Outward shift of the neighbours, maximum shift of a host atom, density of states near the Fermi level and defect formation energy of point defects in crystals that contain aluminium

For 11 point defects in crystals that contain aluminium, the outward shift of the neighbours, maximum shift of a host atom, density of states near the Fermi level and defect formation energy given below were obtained from PBEsol calculations performed in GPAW.

\begin{tabular}{lrrrrrr}
\hline
crystal & crystal structure & defect & mean outward shift of neighbours (Å) & max. shift of a host atom (Å) & DOS within 0.4 eV of the Fermi level (states/eV per atom) & defect formation energy (eV) \\
\hline
LiAl & Fd-3m & Al vacancy, cell of 31 atoms & -0.206 & 0.404 & 0.2 & 0.84 \\
Al5Rh & Amm2 & Rh-on-Al antisite (site 3 of 5), cell of 36 atoms & -0.022 & 0.237 & 0.4 & -2.50 \\
Al2Ga & C2/c & Al vacancy (site 2 of 2), cell of 35 atoms & -0.056 & 0.150 & 0.4 & 0.41 \\
Al4Ga & C2/m & Ga vacancy, cell of 34 atoms & -0.064 & 0.141 & 0.4 & 0.64 \\
HfAl3 & I4/mmm & Hf vacancy, cell of 31 atoms & -0.050 & 0.123 & 0.3 & 0.63 \\
Nb3Al5 & Pmmm & Al vacancy (site 1 of 4), cell of 31 atoms & -0.028 & 0.068 & 0.5 & 2.02 \\
Ti2TaNbAl12 & Pmmm & Al vacancy (site 1 of 6), cell of 31 atoms & -0.029 & 0.067 & 0.4 & 2.49 \\
TaNb2Al9 & Immm & Al vacancy (site 4 of 4), cell of 35 atoms & -0.027 & 0.065 & 0.3 & 2.30 \\
BaAl4 & I4/mmm & Ba vacancy, cell of 24 atoms & -0.025 & 0.058 & 0.3 & 3.32 \\
ZrVAl6 & P4/mmm & Al-on-V antisite, cell of 32 atoms & 0.010 & 0.048 & 0.5 & 0.68 \\
Sc2Ta2Al3 & P6/mmm & Ta-on-Al antisite, cell of 28 atoms & -0.002 & 0.038 & 0.7 & 1.64 \\
\hline
\end{tabular}

The data show a tendency for the outward shift of the neighbours to be smaller in crystals whose maximum shift of a host atom is larger. Comparing the Rh-on-Al antisite in Al5Rh with the Al vacancy in Ti2TaNbAl12 gives a counterexample. The maximum shift of a host atom of the Rh-on-Al antisite in Al5Rh (0.237 Å) exceeds that of the Al vacancy in Ti2TaNbAl12 (0.067 Å), while the outward shift of the neighbours of the Rh-on-Al antisite in Al5Rh (-0.022 Å) is larger than that of the Al vacancy in Ti2TaNbAl12 (-0.029 Å). The outward shift of the neighbours of the Al-on-V antisite in ZrVAl6, 0.010 Å, is the largest outward shift of the neighbours in the set. At the other end lies the Al vacancy in LiAl, with -0.206 Å. The defects considered carry no charge, and the energies refer to exchange of atoms with the pure elements.